**Crystals that contain aluminium: density, volume per atom and band gap**

Calculated with r2SCAN in the unnamed plane-wave code, the density, volume per atom and band gap of 13 crystals that contain aluminium are set out below. Unlike the other values, the mean atomic mass is fixed by the formula and was not calculated.

```
crystal       structure  density (g/cm³)  volume per atom (Å³)  band gap (eV)  mean atomic mass (u)
MgAl2O4          spinel            3.577                  9.44            6.2                  20.3
Y6AlInN8           C2/m            6.008                 13.60            1.1                  49.2
AlInCu2O4          P2/m            5.888                 11.73            1.4                  41.6
Al3Ni2Au3          P4mm           11.272                 14.53            0.0                  98.7
Al2GaN3          Cmc2_1            4.275                 10.73            3.9                  27.6
Y2ScAlN4           R-3m            5.196                 12.22            0.7                  38.2
Ti4Al2CN          P-3m1            4.188                 13.46            0.0                  33.9
Al3Ni2Pt         P4/mmm            8.609                 12.65            0.0                  65.6
AlCuAu     half-Heusler            9.620                 16.54            0.0                  95.8
MgZrAl2O6        P4/mmm            4.647                  9.49            2.3                  26.5
TaAl3Ag2           P4mm            8.004                 16.52            0.0                  79.6
TiTaAlMo           P4mm            8.919                 16.37            0.0                  87.9
AlGaInN3         P6_3mc            5.661                 12.40            1.3                  42.3
```

MgAl2O4 and MgZrAl2O6 have nearly the same volume per atom (9.44 Å³ and 9.49 Å³) but clearly different band gaps (6.2 eV and 2.3 eV). Where the volume per atom is larger, the band gap is generally smaller.

Y6AlInN8 is an exception: its volume per atom is larger than that of Al3Ni2Pt (13.60 Å³ against 12.65 Å³), yet its band gap is larger (1.1 eV against 0.0 eV). For the 3 crystals that contain oxygen, the band gap averages 3.3 eV. The remaining entries average 0.7 eV.